# Computed band gaps of selected crystals that contain oxygen

The table lists the band gaps of 9 crystals that contain oxygen, calculated with PBE in ABINIT. The calculations used crystal structures that had been relaxed beforehand with PBEsol. The mean atomic mass in the table is not a calculated result but follows directly from the formula.

```
crystal            structure  mean atomic mass (u)  band gap (eV)
TiO2                  P3_121                 26.62           3.45
Al2Ga2CO4                 Cc                 29.94           3.37
SrTiO3      cubic perovskite                 36.70           1.92
Zr3TiO8                P-43m                 37.46           3.49
Nb2O5                   Pmm2                 37.97           1.44
TaPO4                   Cmmm                 45.99           0.00
Ba3CaRu2O9             P-3m1                 53.21           0.00
WO2                   rutile                 71.95           0.00
In2O                   Pn-3m                 81.88           0.00
```

As a tendency, the mean atomic mass decreases as the band gap increases, so crystals with a larger band gap mostly show a lower mean atomic mass. Zr3TiO8 goes against this tendency: its band gap is larger than that of Al2Ga2CO4 (3.49 eV against 3.37 eV), yet its mean atomic mass is higher (37.46 u against 29.94 u).